## Elastic constant C11, formation energy and Poisson's ratio across crystals that contain mercury

For each of 7 crystals that contain mercury, the table shows the elastic constant C11, formation energy and Poisson's ratio. These are calculated values (PET-MAD-S 1.6, UPET).

```
crystal     structure  C11 (GPa)  formation energy (eV/atom)  Poisson's ratio
Hg3PtTeSe3     P4/mmm     106.05                        0.01            0.358
HgTe         wurtzite      59.25                       -0.21            0.342
CdHg2Te2Se       P3m1      61.32                       -0.34            0.380
CdHgTeS           R3m      68.88                       -0.44            0.355
Zn5Hg3SeS7       P3m1      92.25                       -0.68            0.340
Mg3Hg2S5        I-4m2      85.24                       -1.09            0.358
Mg5Hg3SeS7       P3m1      78.64                       -1.10            0.359
```

There is no obvious link between the Poisson's ratio and the formation energy here. The formation energy is highest for Hg3PtTeSe3 (0.01 eV/atom) and lowest for Mg5Hg3SeS7 (-1.10 eV/atom). Hg3PtTeSe3 and Mg5Hg3SeS7 have nearly the same Poisson's ratio (0.358 and 0.359) but clearly different formation energy (0.01 eV/atom and -1.10 eV/atom).